You'll find 8 point defects in crystals that contain chlorine listed below together with their maximum atomic spin moment and maximum gap near the Fermi level, each calculated with PBEsol using SIESTA. These calculations start from structures relaxed earlier with r2SCAN.

\begin{tabular}{lrrrr}
\hline
crystal & crystal structure & defect & max. spin moment of an atom (μB) & max. gap near the Fermi level (eV) \\
\hline
CsRbNi2Cl6 & P-6m2 & Cl vacancy (site 2 of 2), cell of 29 atoms & 1.430 & 0.23 \\
Rb3Cr2Cl9 & P6\_3/mmc & Ta-doped, cell of 28 atoms & 3.204 & 1.05 \\
Na4AgCl5 & Immm & S-doped, cell of 30 atoms & 0.320 & 2.42 \\
InCl3 & – & Ti-doped, sheet, cell of 32 atoms & 0.881 & 2.75 \\
LaClO & P4/nmm & S-doped, cell of 48 atoms & 0.626 & 3.18 \\
Cs2NaLaCl6 & Fm-3m & Te-doped, cell of 30 atoms & 0.788 & 3.18 \\
Li3ClO & Pm-3m & N-doped, cell of 40 atoms & 0.750 & 3.82 \\
Ca2Br3Cl & Pm & Ag-doped, cell of 24 atoms & 0.270 & 3.93 \\
\hline
\end{tabular}

Broadly, the larger the maximum atomic spin moment, the smaller the maximum gap near the Fermi level, though the rule is not strict. The trend breaks down for Te-doped Cs2NaLaCl6 and S-doped Na4AgCl5. Although Te-doped Cs2NaLaCl6 has the larger maximum atomic spin moment of the two (0.788 μB and 0.320 μB), its maximum gap near the Fermi level is larger than that of S-doped Na4AgCl5 (3.18 eV and 2.42 eV). The maximum gap near the Fermi level is largest for Ag-doped Ca2Br3Cl, at 3.93 eV, and smallest for the Cl vacancy in CsRbNi2Cl6, at 0.23 eV.